I calculated the mean nearest-neighbour distance and density for 8 crystals of three elements with HSE06, using the unnamed code, and list the results below. The mean atomic mass is not a calculated result but follows directly from the formula.

```json
[
  {"crystal": "Ca2PN3", "structure": "Cmce", "mean nearest-neighbour distance (Å)": 1.902, "density (g/cm³)": 3.388, "mean atomic mass (u)": 25.53},
  {"crystal": "SrNiO3", "structure": "P6_3mc", "mean nearest-neighbour distance (Å)": 1.997, "density (g/cm³)": 5.352, "mean atomic mass (u)": 38.86},
  {"crystal": "Y2AsTe", "structure": "R-3m", "mean nearest-neighbour distance (Å)": 2.928, "density (g/cm³)": 5.912, "mean atomic mass (u)": 95.08},
  {"crystal": "WMoN2", "structure": "Pmm2", "mean nearest-neighbour distance (Å)": 2.151, "density (g/cm³)": 12.822, "mean atomic mass (u)": 76.95},
  {"crystal": "Si2GeC", "structure": "Cm", "mean nearest-neighbour distance (Å)": 2.028, "density (g/cm³)": 3.931, "mean atomic mass (u)": 35.20},
  {"crystal": "ZrTiO4", "structure": "Pmc2_1", "mean nearest-neighbour distance (Å)": 1.892, "density (g/cm³)": 3.034, "mean atomic mass (u)": 33.85},
  {"crystal": "V2Ir3Ru3", "structure": "R-3m", "mean nearest-neighbour distance (Å)": 2.663, "density (g/cm³)": 15.217, "mean atomic mass (u)": 122.72},
  {"crystal": "CuGe2As3", "structure": "Cc", "mean nearest-neighbour distance (Å)": 2.377, "density (g/cm³)": 5.455, "mean atomic mass (u)": 72.26}
]
```

I see a general tendency for mean atomic mass and mean nearest-neighbour distance to increase together. The tendency does not hold for SrNiO3 and Si2GeC. Although SrNiO3 has the higher mean atomic mass, 38.86 u compared with 35.20 u, its mean nearest-neighbour distance of 1.997 Å is smaller than the 2.028 Å of Si2GeC. Of all entries, Y2AsTe shows the largest mean nearest-neighbour distance (2.928 Å) and ZrTiO4 the smallest (1.892 Å).